The data set covers 11 crystals with the Heusler structure. Their formation energy and volume per atom are computed values, from MACE-MPA-0 calculations run in MACE. The column giving mean atomic mass is obtained from each formula and is not an outcome of the calculations.

| crystal | mean atomic mass (u) | formation energy (eV/atom) | volume per atom (Å³) |
|---|---|---|---|
| VAlFe2 | 47.40 | −0.42 | 11.7 |
| CoAg2Sn | 98.35 | 0.34 | 17.4 |
| LiZn2Ag | 61.39 | −0.18 | 15.3 |
| HfV2Si | 77.11 | −0.17 | 14.9 |
| Al2CoNi | 42.90 | −0.61 | 11.8 |
| LiGa2Ir | 84.65 | −0.51 | 14.0 |
| Ti2RuOs | 96.76 | −0.74 | 14.7 |
| Ta2CoW | 151.17 | −0.07 | 15.7 |
| Cd2RhW | 127.89 | 0.70 | 17.6 |
| TmLuIn2 | 143.38 | −0.42 | 25.7 |
| FeCoPt2 | 126.23 | −0.01 | 14.1 |

Of the crystals listed, VAlFe2 has the smallest volume per atom (11.7 Å³) and TmLuIn2 the largest (25.7 Å³). There is a broad tendency for a larger volume per atom to go with a higher mean atomic mass. The trend does not hold for LiZn2Ag and FeCoPt2. Although LiZn2Ag has the larger volume per atom of the two (15.3 Å³ versus 14.1 Å³), its mean atomic mass of 61.39 u is lower than that of FeCoPt2 (126.23 u).